# Minimum direct gaps of crystals of space group R-3c that contain oxygen

Here are 11 crystals of space group R-3c that contain oxygen together with their minimum direct gaps. These values are calculated, not measured: the method is HSE06@PBE, and the program is GPAW 26.7.0. All crystal structures were first relaxed with r2SCAN, and the calculations were then done on those structures. Note the difference in kind here: the mean atomic mass comes from the formula alone, not from the calculations.

```
crystal,minimum direct gap (eV),mean atomic mass (u)
LuAsO3,1.1,59.6
Rb6Br4O,3.1,77.1
K6Br4O,3.2,51.8
Cs6Br4O,3.3,103.0
ZnGeO3,3.4,37.2
InBO3,5.1,34.7
LiTaO3,5.2,47.2
LaGaO3,5.4,51.3
CdCO3,5.5,34.5
NaPO3,5.8,20.4
MgCO3,7.7,16.9
```

If we sort by minimum direct gap, MgCO3 comes out on top with 7.7 eV and LuAsO3 ends up last with 1.1 eV. In most rows, the minimum direct gap is smaller when the mean atomic mass is higher. This is a tendency rather than a strict rule. A departure from this is found for Cs6Br4O and LuAsO3. Although the mean atomic mass of Cs6Br4O is higher (103.0 u versus 59.6 u), its minimum direct gap is larger (3.3 eV versus 1.1 eV). Splitting the table helps here. The 3 crystals that contain bromine average 3.2 eV in minimum direct gap, while the rest average 4.9 eV.